Calculated density of states near the Fermi level and formation energy for crystals of space group Pmma

Listed here are 19 crystals of space group Pmma with their density of states near the Fermi level and formation energy, as calculated with PBEsol in Quantum ESPRESSO 7.5. Of the quantities listed, only the mean atomic mass is not a calculated value, because it is given by the formula.

```
crystal  DOS within 0.2 eV of the Fermi level (states/eV per atom)  mean atomic mass (u)  formation energy (eV/atom)
Pt2SiGe                                                       0.17                122.72                       −0.53
TaNbN2                                                        0.19                 75.47                       −1.32
CuAuSn2                                                       0.35                124.48                       −0.12
InCuSn2                                                       0.41                103.95                        0.07
MgPb                                                          0.42                115.75                       −0.08
NiCuSn2                                                       0.43                 89.91                       −0.18
HfTiGe2                                                       0.48                 92.90                       −0.53
TaNbP2                                                        0.58                 83.95                       −0.65
IrW                                                           0.61                188.03                       −0.31
IrMo                                                          0.67                144.09                       −0.34
FeCoNi2                                                       0.71                 58.04                       −0.06
PtMo                                                          0.72                145.52                       −0.36
FeNi2Pt                                                       0.75                 92.08                       −0.14
NbCd                                                          0.79                102.66                        0.20
NbHg                                                          0.84                146.75                        0.16
TiAu                                                          0.98                122.42                       −0.43
NbIr                                                          0.98                142.56                       −0.50
NbRh                                                          1.01                 97.91                       −0.41
Nb3V                                                          1.43                 82.42                        0.04
```

The formation energy does not follow the density of states near the Fermi level in any clear way here. Taking only the 3 crystals that contain copper, I get a mean density of states near the Fermi level of 0.40 states/eV per atom. For the rest the mean is 0.71 states/eV per atom. No crystal here exceeds the density of states near the Fermi level of Nb3V, which is 1.43 states/eV per atom, and none falls below that of Pt2SiGe, which is 0.17 states/eV per atom.